This table covers 11 crystals of three elements. Listed are band gap and transverse speed of sound, calculated at the PBE level with VASP 6.6.1.

```
crystal,band gap (eV),transverse speed of sound (km/s)
HfNbC2 (P-6m2),0.0,3.788
KCoF3 (cubic perovskite),0.0,2.663
CdCo2Si (P4/mmm),0.0,3.013
SnPb3Te4 (Pm-3m),0.2,1.824
Ga6P5N (P31m),0.6,3.584
TiFeTe (half-Heusler),1.0,3.130
InAlN2 (P-4m2),1.0,3.824
Cs2ReCl6 (Fm-3m),1.2,1.109
CdZnS2 (Pmc2_1),1.4,2.305
LiAl5S8 (F-43m),2.2,3.817
KYC4 (C2/m),2.2,2.621
```

No clear link between transverse speed of sound and band gap appears in these data. InAlN2 has the highest transverse speed of sound, 3.824 km/s, and Cs2ReCl6 the lowest, 1.109 km/s.